Point defects in crystals that contain cadmium, calculated distance to the site's neighbours and change in volume per atom

Using MACE 0.3.16 with MACE-MPA-0, we computed the distance to the site's neighbours and change in volume per atom of 9 point defects in crystals that contain cadmium. The table gives the values.

| crystal | crystal structure | defect | mean distance to neighbours (Å) | change in volume (%) |
|---|---|---|---|---|
| Lu2CdS4 | spinel | Tl-doped, cell of 28 atoms | 2.7723 | 2.401 |
| CdSnO3 | C2/m | Ga-doped, cell of 30 atoms | 1.9066 | -0.475 |
| MgCd3O4 | Amm2 | Sb-doped, cell of 32 atoms | 2.1633 | 2.125 |
| HgCdSe2 | Pmn2_1 | 12.5% Al | 2.4583 | -0.955 |
| CdO | wurtzite | 25% Ag, −1% biaxial strain in the (0001) plane | 2.2118 | -0.196 |
| MgCd5Te3S3 | Pm | 10% Al | 2.6016 | -1.813 |
| Zn2CdCuO4 | P3m1 | 6.25% F | 2.2958 | 1.247 |
| Zn3Cd2Hg3S8 | P3m1 | 11.1% Au | 2.5431 | 0.704 |
| CdTe | zinc blende | Ta-doped, cell of 32 atoms | 2.7045 | 0.648 |

The distance to the site's neighbours ranged from 1.9066 Å for Ga-doped CdSnO3 to 2.7723 Å for Tl-doped Lu2CdS4. No clear trend linked the change in volume per atom to the distance to the site's neighbours in this set of crystals. The mean distance to the site's neighbours was 2.1444 Å among the 4 crystals that contain oxygen and 2.6160 Å among the rest.